## Crystals that contain copper and their calculated Fermi velocity and density of states near the Fermi level

We consider 10 crystals that contain copper. Their Fermi velocity and density of states near the Fermi level, given in the table, are results of LDA calculations carried out in FLEUR MaX-R8.1. Before these calculations, the structures were relaxed with a different method, r2SCAN. The mean atomic mass is given for reference. It is determined by the formula rather than by the calculations.

<table>
<tr><th>crystal</th><th>mean Fermi velocity (×10⁵ m/s)</th><th>DOS within 0.2 eV of the Fermi level (states/eV per atom)</th><th>mean atomic mass (u)</th></tr>
<tr><td>Cu3Pt (Fm-3m)</td><td>7.50</td><td>0.32</td><td>96</td></tr>
<tr><td>CuGePF (P4/mmm)</td><td>11.31</td><td>0.16</td><td>47</td></tr>
<tr><td>CuGeTeSe (P4/mmm)</td><td>6.07</td><td>0.48</td><td>86</td></tr>
<tr><td>CuSn (NiAs type)</td><td>11.22</td><td>0.32</td><td>91</td></tr>
<tr><td>CuPbPF (P4/mmm)</td><td>10.26</td><td>0.21</td><td>80</td></tr>
<tr><td>Cu2Rh (CdI2 type)</td><td>3.62</td><td>0.86</td><td>77</td></tr>
<tr><td>InCu2Ag (F-43m)</td><td>12.76</td><td>0.27</td><td>87</td></tr>
<tr><td>V3Cu (Cu3Au type)</td><td>2.40</td><td>1.62</td><td>54</td></tr>
<tr><td>NiCu2 (Immm)</td><td>4.58</td><td>0.58</td><td>62</td></tr>
<tr><td>TaAlCuPt (F-43m)</td><td>4.65</td><td>0.50</td><td>117</td></tr>
</table>

On the whole, crystals with a higher density of states near the Fermi level have a lower Fermi velocity. Consider, as a counterexample, CuSn and CuPbPF. The density of states near the Fermi level is 0.32 states/eV per atom for CuSn and 0.21 states/eV per atom for CuPbPF, whereas the Fermi velocity is 11.22 ×10⁵ m/s and 10.26 ×10⁵ m/s, so the Fermi velocity of CuSn is higher despite its higher density of states near the Fermi level. Of the crystals in the table, InCu2Ag has the highest Fermi velocity, at 12.76 ×10⁵ m/s, and V3Cu the lowest, at 2.40 ×10⁵ m/s.